Calculated density, mean nearest-neighbour distance, Fermi velocity and density of states near the Fermi level of elemental crystals

The table lists the density, mean nearest-neighbour distance, Fermi velocity and density of states near the Fermi level of 16 elemental crystals, calculated with r2SCAN+rVV10 in VASP.

| crystal | density (g/cm³) | mean nearest-neighbour distance (Å) | mean Fermi velocity (×10⁵ m/s) | DOS within 0.2 eV of the Fermi level (states/eV per atom) |
|---|---|---|---|---|
| Li (fcc) | 0.55 | 3.0936 | 8.767 | 0.5 |
| S (Pm-3m) | 3.17 | 2.5602 | 15.406 | 0.4 |
| S (R-3m) | 3.18 | 2.5586 | 15.491 | 0.4 |
| Br (Immm) | 4.55 | 2.6001 | 8.683 | 0.5 |
| Ti (bcc) | 4.66 | 2.8089 | 3.056 | 2.2 |
| V (bcc) | 6.41 | 2.5791 | 4.166 | 1.6 |
| Ge (I4_1/amd) | 6.55 | 2.6524 | 14.148 | 0.4 |
| Co (P6_3/mmc) | 9.24 | 2.4637 | 4.031 | 0.7 |
| Cu (hcp) | 9.28 | 2.5220 | 10.499 | 0.3 |
| Cu (fcc) | 9.29 | 2.5228 | 11.505 | 0.3 |
| Co (hcp) | 9.34 | 2.4541 | 3.911 | 0.8 |
| Mo (fcc) | 10.07 | 2.8180 | 5.488 | 1.2 |
| Ru (fcc) | 12.44 | 2.6719 | 7.111 | 1.0 |
| W (fcc) | 19.10 | 2.8275 | 4.842 | 1.2 |
| Re (fcc) | 21.04 | 2.7496 | 7.647 | 0.8 |
| Ir (bcc) | 21.52 | 2.6807 | 5.828 | 1.1 |

Where the density of states near the Fermi level was higher, the Fermi velocity was usually lower. Mo (density of states near the Fermi level 1.2 states/eV per atom, Fermi velocity 5.488 ×10⁵ m/s) and Co (hcp) (density of states near the Fermi level 0.8 states/eV per atom, Fermi velocity 3.911 ×10⁵ m/s) did not fit: the crystal with the higher density of states near the Fermi level had the higher Fermi velocity.